### Calculated bulk modulus, shear modulus and formation energy of crystals of space group Imm2

The table below gives the bulk modulus, shear modulus and formation energy of 17 crystals of space group Imm2, all calculated with PET-OMat-S in UPET 0.3.1.

| crystal | bulk modulus (GPa) | shear modulus (GPa) | formation energy (eV/atom) |
|---|---|---|---|
| Cd2HgSeS2 | 49 | 16.20 | -0.47 |
| ZnCd2Te2Se | 40 | 16.74 | -0.50 |
| ZnHg2SeS2 | 51 | 19.90 | -0.34 |
| Al4InSb5 | 45 | 25.25 | -0.13 |
| Ge7Sn3 | 48 | 32.62 | 0.04 |
| GeSn3C2 | 81 | 46.76 | 0.65 |
| Ge9C | 65 | 48.40 | 0.21 |
| Ga7As2P3N2 | 84 | 52.29 | -0.24 |
| SiGe | 72 | 52.99 | 0.02 |
| TiNiPt | 188 | 61.05 | -0.69 |
| GaInBN3 | 190 | 71.40 | -0.14 |
| TaNbMo2 | 218 | 71.50 | -0.13 |
| NbVAsP | 156 | 89.49 | -0.68 |
| Nb3AsP2 | 174 | 97.32 | -0.87 |
| CoNiRu | 204 | 119.69 | 0.12 |
| TaVC2 | 291 | 136.99 | -0.21 |
| TaCrN2 | 353 | 194.41 | -0.87 |

The shear modulus ranges from 16.20 GPa for Cd2HgSeS2 up to 194.41 GPa for TaCrN2. In most cases a higher bulk modulus goes with a higher shear modulus, although there are exceptions. Cd2HgSeS2 goes against this: its bulk modulus is higher than that of Al4InSb5 (49 GPa against 45 GPa), yet its shear modulus is lower (16.20 GPa against 25.25 GPa). Likewise, ZnHg2SeS2 has a bulk modulus of 51 GPa and Ge7Sn3 one of 48 GPa, so the bulk modulus of ZnHg2SeS2 is higher. Even so, the shear modulus of ZnHg2SeS2 (19.90 GPa) is lower than that of Ge7Sn3 (32.62 GPa).